For 10 crystals that contain tin we computed the density of states near the Fermi level and mean nearest-neighbour distance with PBEsol in the unnamed code, and the results are collected in the table.

```
crystal            DOS within 0.2 eV of the Fermi level (states/eV per atom)  mean nearest-neighbour distance (Å)
BaCuSn3 (I4mm)                                                         0.270                                2.819
SnPbSeO2 (I4mm)                                                        0.407                                2.377
AuPtSn6Bi2 (C2)                                                        0.430                                2.822
Be3Sn (P-6m2)                                                          0.455                                2.392
Si2Sn (I4/mmm)                                                         0.456                                2.666
AuSn2Sb2 (C222)                                                        0.501                                2.900
SiSn (CsCl type)                                                       0.517                                2.983
PdSnCl6 (R-3)                                                          0.734                                2.436
La2Ni2Sn (P4/mbm)                                                      0.735                                2.760
V3Fe3Sn2 (P-6m2)                                                       0.802                                2.526
```

Knowing the density of states near the Fermi level of a crystal in this table tells you little about its mean nearest-neighbour distance. The highest density of states near the Fermi level belongs to V3Fe3Sn2 (0.802 states/eV per atom), the lowest density of states near the Fermi level to BaCuSn3 (0.270 states/eV per atom).